For 16 films that contain carbon, band gap, ionisation energy and electron affinity were calculated with HSE06@PBE in GPAW 26.7.0, and the table gives the results. The crystal structures were relaxed beforehand with PBEsol.

| crystal | crystal structure | film | band gap (eV) | ionisation energy (eV) | electron affinity (eV) |
|---|---|---|---|---|---|
| RbKPtC2(11-20) | – | 10 Å, Rb at the surface | 1.6 | 2.7 | 1.1 |
| KNaPtC2(11-20) | – | 10 Å, Na at the surface | 1.2 | 3.8 | 2.7 |
| HfSiC2(11-20) | R3m | 9.9 Å | 1.5 | 4.1 | 2.6 |
| BPC2(110) | P222_1 | 5.7 Å | 0.5 | 4.7 | 4.2 |
| BaP2C(10-10) | R-3m | 9.0 Å | 1.4 | 4.8 | 3.4 |
| Si3GeC2(110) | C222_1 | 13.6 Å | 1.1 | 5.0 | 3.9 |
| Zn5Si5Se2C5S3(11-20) | – | 8 Å, Se at the surface | 1.7 | 5.3 | 3.6 |
| GeSiC2(11-20) | R3m | 7.9 Å, H-capped | 3.1 | 5.4 | 2.3 |
| Al2CS(11-20) | P3m1 | 6.9 Å | 2.4 | 5.4 | 3.0 |
| Li4PC2N3(110) | Amm2 | 4.0 Å | 4.1 | 5.5 | 1.4 |
| SiC3(11-20) | R3m | 5.6 Å | 1.2 | 5.6 | 4.4 |
| Se2C5O8(0001) | – | 8 Å, Se at the surface | 2.6 | 5.7 | 3.0 |
| K4TeC4S3N4(010) | – | 13 Å, Te at the surface | 4.6 | 6.1 | 1.5 |
| Pb3C3S2O7(010) | – | 8 Å, S at the surface | 3.3 | 6.3 | 3.0 |
| RbSrCO3F(11-20) | – | 8 Å, O at the surface | 5.2 | 6.7 | 1.5 |
| RbC2N3(100) | Pbcm | 8.6 Å | 5.7 | 7.0 | 1.4 |

Of all entries, SiC3(11-20) has the largest electron affinity (4.4 eV) and RbKPtC2(11-20) the smallest (1.1 eV). As a rule, though not in every case, the crystals with a larger electron affinity have a smaller band gap. Pb3C3S2O7(010) and RbKPtC2(11-20) go against this tendency. The electron affinity of Pb3C3S2O7(010) is 3.0 eV and that of RbKPtC2(11-20) is 1.1 eV, but the band gap of Pb3C3S2O7(010), 3.3 eV, is larger than that of RbKPtC2(11-20), 1.6 eV.